Calculations with LDA in PySCF gave the band gaps of 8 crystals that contain nitrogen, which are listed in the table. The crystal structures had been relaxed with rev-vdW-DF2 before these calculations. No calculation was needed for the mean atomic mass, which followed from the formula.

```
crystal   structure  mean atomic mass (u)  band gap (eV)
In2PN         P-3m1                  68.7            0.0
InB3P2N2      P-6m2                  29.7            0.0
Al2PN         P-6m2                  24.7            0.5
Ga2B4PN5       P3m1                  23.6            0.0
AlBN2          P3m1                  16.5            0.0
Al3B5N8        Pmm2                  15.4            2.7
AlB5N6           Cm                  13.8            2.5
BN         wurtzite                  12.4            5.1
```

Where the mean atomic mass was higher, the band gap was usually smaller. Al2PN (mean atomic mass 24.7 u, band gap 0.5 eV) and AlBN2 (mean atomic mass 16.5 u, band gap 0.0 eV) did not fit: the crystal with the higher mean atomic mass had the larger band gap. Averaged over the 4 crystals that contain phosphorus, the band gap was 0.1 eV, against 2.6 eV for the rest.